The table lists the Poisson's ratio, mean nearest-neighbour distance and bulk modulus of 8 crystals of space group P-4m2, calculated with MACE-MPA-0 in MACE 0.3.16.

```
crystal    Poisson's ratio  mean nearest-neighbour distance (Å)  bulk modulus (GPa)
SiSnC2              0.2648                               1.9973               151.5
V6NiSi              0.2914                               2.3796               166.1
InAlN2              0.2968                               1.9816               156.3
ZrHfGe2O8           0.3441                               1.9507               166.5
GePb2C              0.3569                               2.4638                54.5
SiSn3               0.3683                               2.6841                48.5
Pt2IN               0.3844                               2.2261                71.0
Cu2SO               0.4336                               2.0562                96.7
```

The highest bulk modulus in the table belongs to ZrHfGe2O8 (166.5 GPa), the lowest to SiSn3 (48.5 GPa). On the whole, the crystals whose mean nearest-neighbour distance is larger are those whose bulk modulus is lower. One counterexample is V6NiSi, whose mean nearest-neighbour distance of 2.3796 Å is larger than that of SiSnC2 (1.9973 Å), although its bulk modulus, 166.1 GPa, is higher than the 151.5 GPa of SiSnC2.